Calculations with MACE-MPA-0, carried out in MACE, gave the transverse speed of sound, elastic constant C13 and elastic constant C44 of 10 crystals of three elements shown in the table.

```
crystal,transverse speed of sound (km/s),C13 (GPa),C44 (GPa)
HfSnS4 (I-4),1.133,6.40,4.45
NiCuIr2 (I4/mmm),2.444,215.29,141.85
MnCu3Sb2 (P4mm),1.801,60.59,26.12
Co3Ru2Si10 (R-3m),2.483,143.76,49.68
KNbO3 (R3m),2.589,44.93,25.88
LaNbC2 (P4/mmm),3.570,94.34,96.18
BaLiBi (P-6m2),1.521,13.19,8.49
Al3AsP2 (I-4m2),3.872,76.20,58.04
ZrVC2 (P4/mmm),4.950,100.56,126.88
Hf3Nb2O10 (I4/mmm),3.271,123.32,50.05
```

Crystals with a higher elastic constant C44 generally had a higher transverse speed of sound, although the trend was not strict. For NiCuIr2 and Al3AsP2, the relation was reversed: NiCuIr2 had the higher elastic constant C44 (141.85 GPa, compared with 58.04 GPa), yet its transverse speed of sound (2.444 km/s) was lower than that of Al3AsP2 (3.872 km/s).